**Fermi velocity and volume per atom in a set of crystals of space group Cmmm**

This table gathers calculated Fermi velocity and volume per atom for 8 crystals of space group Cmmm. The calculations were done in GPAW 26.7.0 with PBE. Unlike the other columns, the mean atomic mass is not calculated here but taken from the formula.

| crystal | mean Fermi velocity (×10⁵ m/s) | mean atomic mass (u) | volume per atom (Å³) |
|---|---|---|---|
| Fe2CoNi | 2.933 | 57 | 11.403 |
| TaCr | 5.034 | 116 | 15.090 |
| ReMo | 6.834 | 141 | 15.359 |
| ReW | 6.783 | 185 | 15.559 |
| TaMo | 6.400 | 138 | 16.892 |
| TaW | 6.293 | 182 | 17.021 |
| MgAl3 | 9.936 | 26 | 17.863 |
| HfTi | 2.895 | 113 | 19.939 |

- Of the crystals in the table, MgAl3 has the highest Fermi velocity, at 9.936 ×10⁵ m/s, and HfTi has the lowest Fermi velocity, at 2.895 ×10⁵ m/s.
- Knowing the mean atomic mass of a crystal here tells us little about its Fermi velocity.
- Replacing one element by heavier members of its group, TaCr 5.034 ×10⁵ m/s, TaMo 6.400 ×10⁵ m/s, TaW 6.293 ×10⁵ m/s, does not shift the Fermi velocity the same way at every step.